## Ionisation energy, electron affinity and band gap of films that contain nitrogen

In this exercise we look at 11 films that contain nitrogen. Their ionisation energy, electron affinity and band gap were calculated with WC, using GPAW, and are listed in the table. The crystal structures were relaxed beforehand with r2SCAN, a different method from the one used for these values.

```
crystal         crystal structure    film  ionisation energy (eV)  electron affinity (eV)  band gap (eV)
Al3AsPN(11-20)               P3m1   3.7 Å                     5.6                    3.88           1.68
Hf2N2O(101)                I4/mmm  11.2 Å                     5.1                    2.95           2.17
Li4HN(001)                 I4_1/a   4.9 Å                     2.5                    1.34           1.17
Ga2AsN(11-20)                 R3m   5.4 Å                     4.9                    4.55           0.34
LiSi2N3(110)               Cmc2_1  13.8 Å                     5.5                    1.76           3.71
Ga3AsN2(110)               Cmc2_1  10.3 Å                     5.4                    4.23           1.19
Ga2PN(11-20)                 P3m1   7.0 Å                     5.3                    4.25           1.10
Al3InN4(010)                   Cm   8.0 Å                     5.4                    3.84           1.58
GaAlN2(100)                Pca2_1  13.6 Å                     5.7                    3.45           2.25
AlBN2(11-20)                 P3m1   8.6 Å                     5.2                    2.34           2.85
GaInAsN(11-20)               P3m1   7.5 Å                     5.1                    4.50           0.59
```

On the whole, the band gap is smaller where the electron affinity is larger. Against this tendency, GaAlN2(100) has a larger electron affinity than Li4HN(001) (3.45 eV against 1.34 eV) and still a larger band gap (2.25 eV against 1.17 eV). The electron affinity ranges from 1.34 eV for Li4HN(001) to 4.55 eV for Ga2AsN(11-20).